### Density, formation energy and mean nearest-neighbour distance of crystals of space group P4/mbm

The table lists the density, formation energy and mean nearest-neighbour distance of 12 crystals of space group P4/mbm, calculated with PBEsol in the unnamed code.

| crystal | density (g/cm³) | formation energy (eV/atom) | mean nearest-neighbour distance (Å) |
|---|---|---|---|
| GeSeS | 5.074 | -0.0595 | 2.4446 |
| La2Pd2Bi | 9.486 | -0.8945 | 2.9117 |
| GaTlTeSe | 7.264 | -0.4249 | 2.6780 |
| Mg2NiIr5B2 | 14.497 | -0.3621 | 2.2760 |
| Cr3B2 | 6.783 | -0.4824 | 2.0353 |
| NiPdB | 9.656 | -0.1947 | 2.1164 |
| Th3Al2 | 9.445 | -0.2113 | 3.0017 |
| PbSeS | 7.176 | -0.3310 | 2.5168 |
| SnSeS | 5.466 | -0.2482 | 2.4990 |
| Mg2CoIr5B2 | 14.409 | -0.3514 | 2.2786 |
| Zr2TaGe2 | 9.427 | -0.8003 | 2.6376 |
| Ti2PdSi2 | 5.925 | -0.8699 | 2.4409 |

In this table, the mean nearest-neighbour distance and the formation energy show no clear relation.